This entry holds the minimum direct gaps of 14 crystals of four elements, as calculated with HSE06@PBE in GPAW. Structural relaxation was done beforehand with r2SCAN. Unlike the other columns, the mean atomic mass is taken from the formula rather than calculated.

```
crystal      structure  minimum direct gap (eV)  mean atomic mass (u)
HfSi2GeO8           P2                     5.63                    36
BaMgS2O7          Ama2                     2.19                    31
ZnCd5SeS5           Cm                     1.93                    72
SrCaSn2O6        Fm-3m                     3.32                    46
LaTa2AlO8           C2                     5.25                    55
AlGaIn6Se8        Amm2                     0.95                    89
Rb2AgBiBr6       Fm-3m                     3.24                    97
BaSnB2O6           R-3                     5.97                    37
ZrSnPb2O6           Pm                     3.81                    72
AlGaIn6Te8        Amm2                     0.60                   113
NaLaSn2O6       P4/mmm                     3.96                    50
BaZr2PbO6       P4/mmm                     4.96                    62
Zn2Cd2TeSe3         Cm                     1.10                    90
ZrHfSi2O8         Imm2                     5.11                    38
```

The minimum direct gap is largest for BaSnB2O6, with 5.97 eV, and smallest for AlGaIn6Te8, with 0.60 eV. In most pairs of crystals, the one with the larger minimum direct gap has the lower mean atomic mass. Compare LaTa2AlO8 and BaMgS2O7: minimum direct gap 5.25 eV and 2.19 eV, mean atomic mass 55 u and 31 u. Here the crystal with the larger minimum direct gap has the higher mean atomic mass, against the trend. Taking the 9 crystals that contain oxygen separately, their mean minimum direct gap comes to 4.47 eV, while the others average 1.56 eV.